**Calculated bulk modulus, density and elastic constant C44 of crystals of space group Fm-3m**

For 10 crystals of space group Fm-3m, the table gives the bulk modulus, density and elastic constant C44 as calculated with SevenNet-l3i5 in SevenNet.

| crystal | bulk modulus (GPa) | density (g/cm³) | C44 (GPa) |
|---|---|---|---|
| Fe7Ni | 154.1 | 8.04 | 94.5 |
| Rb2WCl6 | 10.8 | 3.47 | 5.4 |
| K2NbBiO6 | 125.8 | 5.54 | 64.5 |
| Ba2TiTaO6 | 143.5 | 7.25 | 82.2 |
| TiIr7 | 345.3 | 20.06 | 181.8 |
| Cs2WCl6 | 9.7 | 3.71 | 4.5 |
| BaLaRu2O6 | 170.7 | 7.29 | 50.5 |
| Ba2ScSnO6 | 130.6 | 5.96 | 62.4 |
| Sr2HfPbO6 | 132.2 | 7.32 | 58.9 |
| LaYAl2O6 | 199.5 | 5.86 | 141.3 |

- With 181.8 GPa, TiIr7 tops the table in elastic constant C44, and Cs2WCl6 comes last with 4.5 GPa.
- The data show a broad trend in which the bulk modulus is higher where the elastic constant C44 is higher.
- K2NbBiO6 departs from this trend: its elastic constant C44 is higher than that of BaLaRu2O6 (64.5 GPa against 50.5 GPa), yet its bulk modulus is lower (125.8 GPa against 170.7 GPa).